### Crystals of space group Pm and their minimum direct gaps

Here we collect the minimum direct gaps of 11 crystals of space group Pm. The values come from calculations with SCAN, run in VASP 6.6.1. Before these calculations, the structures were relaxed with a different method, PBEsol. The column for mean atomic mass does not come from the calculations. It is taken from the formula.

```json
[
  {"crystal": "HfWO5", "mean atomic mass (u)": 63, "minimum direct gap (eV)": 0.81},
  {"crystal": "WSnO5", "mean atomic mass (u)": 55, "minimum direct gap (eV)": 1.16},
  {"crystal": "Al2Ga4As3P3", "mean atomic mass (u)": 54, "minimum direct gap (eV)": 1.53},
  {"crystal": "Zr3HfO8", "mean atomic mass (u)": 48, "minimum direct gap (eV)": 4.98},
  {"crystal": "Cs2S3N2O3", "mean atomic mass (u)": 44, "minimum direct gap (eV)": 1.52},
  {"crystal": "HfGe3O8", "mean atomic mass (u)": 44, "minimum direct gap (eV)": 3.91},
  {"crystal": "TaNb2VO10", "mean atomic mass (u)": 41, "minimum direct gap (eV)": 2.08},
  {"crystal": "Rb2S3N2O3", "mean atomic mass (u)": 34, "minimum direct gap (eV)": 1.45},
  {"crystal": "ZrTi3O8", "mean atomic mass (u)": 30, "minimum direct gap (eV)": 3.62},
  {"crystal": "K2S3N2O3", "mean atomic mass (u)": 25, "minimum direct gap (eV)": 1.39},
  {"crystal": "V3Al3N8", "mean atomic mass (u)": 25, "minimum direct gap (eV)": 1.06}
]
```

Zr3HfO8 has the largest minimum direct gap in the table, 4.98 eV. HfWO5 has the smallest, 0.81 eV. In this set, the minimum direct gap does not follow the mean atomic mass in any clear way. Along K2S3N2O3 1.39 eV, Rb2S3N2O3 1.45 eV, Cs2S3N2O3 1.52 eV, only one element is replaced, each time by the next one down its group. Each step raises the minimum direct gap. A mean minimum direct gap of 3.23 eV holds for the 3 crystals that contain hafnium. The other crystals have a mean minimum direct gap of 1.73 eV.